For 6 crystals of space group P-3m1 that contain nitrogen, the basal-plane phonon-limited hole mobility at 300 K, basal-plane phonon-limited electron mobility at 300 K and density were calculated with Quantum ESPRESSO at the PBEsol level and are given in the table. For the mobility, the bands were fitted to HSE06 in VASP, and the electron–phonon couplings come from a GGA in Quantum ESPRESSO.

| crystal | basal-plane phonon-limited hole mobility at 300 K (cm²/(V s)) | basal-plane phonon-limited electron mobility at 300 K (cm²/(V s)) | density (g/cm³) |
|---|---|---|---|
| ScIn2N3 | 149 | 1071.05 | 7.279 |
| AlGa2N3 | 52 | 602.93 | 6.378 |
| Li2ZrN2 | 104 | 53.66 | 4.436 |
| AlIn2N3 | 52 | 1270.74 | 7.446 |
| Al2InN3 | 30 | 454.57 | 6.016 |
| Y2AlN3 | 167 | 457.20 | 5.551 |

The basal-plane phonon-limited electron mobility at 300 K and the density tend to increase together: crystals with a higher basal-plane phonon-limited electron mobility at 300 K mostly have a higher density. This does not hold for Y2AlN3 and Al2InN3: Y2AlN3 has the higher basal-plane phonon-limited electron mobility at 300 K of the two, 457.20 cm²/(V s) compared with 454.57 cm²/(V s), while its density of 5.551 g/cm³ is lower than the 6.016 g/cm³ of Al2InN3. The highest density in the table is that of AlIn2N3, 7.446 g/cm³, and the lowest is that of Li2ZrN2, 4.436 g/cm³. Of the crystals in the table, 3 contain indium. Their mean density is 6.914 g/cm³, while that of the others is 5.455 g/cm³.